Table: change in volume per atom and maximum gap near the Fermi level for point defects in crystals that contain copper

The table below lists the change in volume per atom and maximum gap near the Fermi level of 6 point defects in crystals that contain copper, all calculated with r2SCAN0 in the unnamed code.

| crystal | crystal structure | defect | change in volume (%) | max. gap near the Fermi level (eV) |
|---|---|---|---|---|
| CuBC4N4 | P-43m | As-doped, cell of 40 atoms | 3.582 | 4.89 |
| CuPN2 | I-42d | F-doped, cell of 32 atoms | 3.041 | 3.77 |
| CdCu2SiS4 | Pmn2_1 | Ge-doped, cell of 32 atoms | 0.794 | 3.17 |
| Cu2HgGeS4 | Pmn2_1 | Si-doped, cell of 32 atoms | −0.789 | 2.29 |
| ZnCu2SiTe4 | I-42m | Hg-doped, cell of 32 atoms | 1.223 | 1.80 |
| Cu2ZnSnS4 | I-4 | Ti-doped, cell of 40 atoms | 0.593 | 1.35 |

There is a rough trend that the maximum gap near the Fermi level is larger where the change in volume per atom is larger. Hg-doped ZnCu2SiTe4 and Ge-doped CdCu2SiS4 do not follow this. The change in volume per atom of Hg-doped ZnCu2SiTe4 is larger (1.223 % versus 0.794 %), but its maximum gap near the Fermi level of 1.80 eV is smaller than the 3.17 eV of Ge-doped CdCu2SiS4. The mean change in volume per atom is 0.199 % for the 3 crystals that contain sulfur and 2.615 % for all other crystals in the table.